Table of density, mean nearest-neighbour distance and effective electron mass: crystals of four elements

Each of the 12 crystals of four elements below was calculated with PBEsol in VASP, and the table gives the resulting density, mean nearest-neighbour distance and effective electron mass.

```
crystal               density (g/cm³)  mean nearest-neighbour distance (Å)  electron mass (mₑ)
Cs2LiInBr6 (P4/mmm)               4.4                                2.855                 0.4
Mg4TeSe2S (P2/m)                  4.1                                2.723                 0.3
K2Na2I2O (I4/mmm)                 3.1                                2.587                 0.3
AlInAsP (Cm)                      4.3                                2.435                 0.1
LiLaSn2O6 (P4/mmm)                6.0                                2.173                 0.2
CaTa4Sn3O14 (R-3m)                7.6                                2.064                 0.9
MnCrCdO4 (C2/c)                   5.9                                1.962                 1.6
Zn4AlInO7 (P6_3/mmc)              5.7                                1.955                 0.2
HfSiSn2O8 (P2/m)                  7.1                                1.947                 0.3
ZrGeSn2O8 (I-4)                   6.7                                1.933                 0.3
ZrHfTi2O8 (P422)                  6.6                                1.917                 3.0
ZrWH2O6 (R-3)                     6.8                                1.560                 0.6
```

No crystal here has a density above that of CaTa4Sn3O14, which is 7.6 g/cm³, and none has one below that of K2Na2I2O, which is 3.1 g/cm³. On the whole, the density falls as the mean nearest-neighbour distance rises: where the mean nearest-neighbour distance is larger, the density tends to be lower. CaTa4Sn3O14 and ZrHfTi2O8 go the other way. Although the mean nearest-neighbour distance of CaTa4Sn3O14 is larger (2.064 Å versus 1.917 Å), its density of 7.6 g/cm³ is higher than the 6.6 g/cm³ found for ZrHfTi2O8. Cs2LiInBr6 and K2Na2I2O likewise do not follow the pattern. Cs2LiInBr6 has a larger mean nearest-neighbour distance than K2Na2I2O (2.855 Å and 2.587 Å), while its density is higher, at 4.4 g/cm³ for Cs2LiInBr6 and 3.1 g/cm³ for K2Na2I2O. Averaged over the 9 crystals that contain oxygen, the density is 6.2 g/cm³. Over the rest it is 4.3 g/cm³.